# Crystals of space group I-4m2: formation energy and elastic constant C11

This table holds calculated values of the formation energy and elastic constant C11 for 13 crystals of space group I-4m2. The calculations were done in MACE at the MACE-MPA-0 level.

| crystal | formation energy (eV/atom) | C11 (GPa) |
|---|---|---|
| CrMoB2 | -0.48 | 522.97 |
| LaNbSiGeO8 | -2.64 | 222.24 |
| Zr2TiSiO8 | -3.27 | 332.65 |
| FeCoPd2 | 0.00 | 206.57 |
| Cu3Pd3Sb2 | -0.22 | 147.50 |
| Mg3Te2S | -1.04 | 68.99 |
| Cs2INO8 | -0.69 | 19.65 |
| Ta2Mo2CN | -0.39 | 462.50 |
| Al3As2P | -0.53 | 147.99 |
| CaNiAuP2 | -0.55 | 104.83 |
| Na2LaNdO4 | -2.81 | 161.71 |
| ZrSiO4 | -2.95 | 254.29 |
| Si3GeSn2 | 0.13 | 107.08 |

Si3GeSn2 has the highest formation energy of the table, 0.13 eV/atom. At the other end is Zr2TiSiO8, with -3.27 eV/atom. For this set of crystals, the formation energy and the elastic constant C11 vary without any clear link between them. A word of caution: such calculations say nothing about whether all of these crystals can be made, and some of them exist only on paper.